### Formation energy, density and volume per atom in a set of crystals of three elements

The table below lists formation energy, density and volume per atom for 10 crystals of three elements, all calculated with PBE in VASP 6.6.1.

```
crystal	structure	formation energy (eV/atom)	density (g/cm³)	volume per atom (Å³)
Pt2NCl	P4_2	0.38	8.691	21.0
Mn4SbAs3	P-6m2	-0.17	6.891	17.1
ZrSiC2	Cm	-0.21	4.840	12.3
LiIn3Pt2	R3m	-0.48	9.417	21.8
ZnPd3O4	Pm-3n	-0.57	7.844	11.9
HfCo3B2	P6/mmm	-0.59	10.213	10.2
NaBiS2	Cmmm	-0.74	5.055	24.3
BiFeO3	P4mm	-1.18	7.425	14.0
GaInO3	R-3	-1.67	6.643	11.6
TaBiO4	Cmmm	-2.10	8.639	14.5
```

The highest density in the table belongs to HfCo3B2 at 10.213 g/cm³, and the lowest to ZrSiC2 at 4.840 g/cm³. No clear trend links formation energy to density in this set.